# Calculated surface energy, ionisation energy and minimum direct gap of films with (100) faces

The following table gives the surface energy, ionisation energy and minimum direct gap of 11 films with (100) faces. Every value in it was calculated with PBE in CP2K.

| crystal | crystal structure | film | surface energy (J/m²) | ionisation energy (eV) | minimum direct gap (eV) |
|---|---|---|---|---|---|
| Al2GaInN4(100) | I-4 | 11.5 Å | 2.4 | 4.76 | 0.6 |
| In2SeS(100) | Pmn2_1 | 6.1 Å | 0.5 | 5.29 | 0.7 |
| CdHg4S5(100) | I-4m2 | 4.2 Å | 0.2 | 5.72 | 1.4 |
| CaPbO2(100) | Pmma | 7.4 Å | 0.4 | 3.19 | 1.4 |
| GaAlP2(100) | P-4m2 | 17.5 Å | 0.9 | 5.49 | 1.6 |
| MgSiN2(100) | Pna2_1 | 13.3 Å | 1.9 | 4.85 | 2.3 |
| TiO2(100) | Pbcn | 6.8 Å | 1.1 | 7.78 | 2.5 |
| ZrTiO4(100) | C2/m | 15.6 Å | 0.8 | 6.07 | 2.6 |
| HfTiO4(100) | P-42_1m | 9.5 Å | 0.8 | 7.53 | 3.0 |
| ZrHfO4(100) | Cmmm | 6.8 Å | 0.8 | 7.39 | 4.0 |
| HfO2(100) | P4_2/mnm | 9.7 Å | 1.2 | 7.77 | 4.2 |

As a rough rule, the higher the ionisation energy, the larger the minimum direct gap, with some exceptions. I would point to TiO2(100) and ZrHfO4(100) as a case that goes against this. Although TiO2(100) has the higher ionisation energy (7.78 eV, compared with 7.39 eV), its minimum direct gap (2.5 eV) is smaller than that of ZrHfO4(100) (4.0 eV). Here is another case that does not fit. Compared with MgSiN2(100), CdHg4S5(100) has the higher ionisation energy, 5.72 eV against 4.85 eV, and still its minimum direct gap is smaller: 1.4 eV as opposed to 2.3 eV.